Table of formation energy and density for crystals of space group R-3m

Included here are 7 crystals of space group R-3m, each with its formation energy and density. The calculations were carried out in UPET at the PET-MAD-S 1.6 level.

```
crystal    formation energy (eV/atom)  density (g/cm³)
NbAl                            -0.19             5.86
Mg4AlIn3                        -0.07             4.47
Ti4NbN5                         -1.82             6.02
BaHgF4                          -2.88             6.75
HfNb3N4                         -1.34             9.67
YSc2Al2N5                       -1.75             4.70
ZnCu6                           -0.02             9.00
```

Across the set, density ranges from 4.47 g/cm³ for Mg4AlIn3 to 9.67 g/cm³ for HfNb3N4. No consistent link between density and formation energy is apparent in these data. Averaged over the 3 entries that contain aluminium, the density is 5.01 g/cm³, compared with 7.86 g/cm³ for the rest.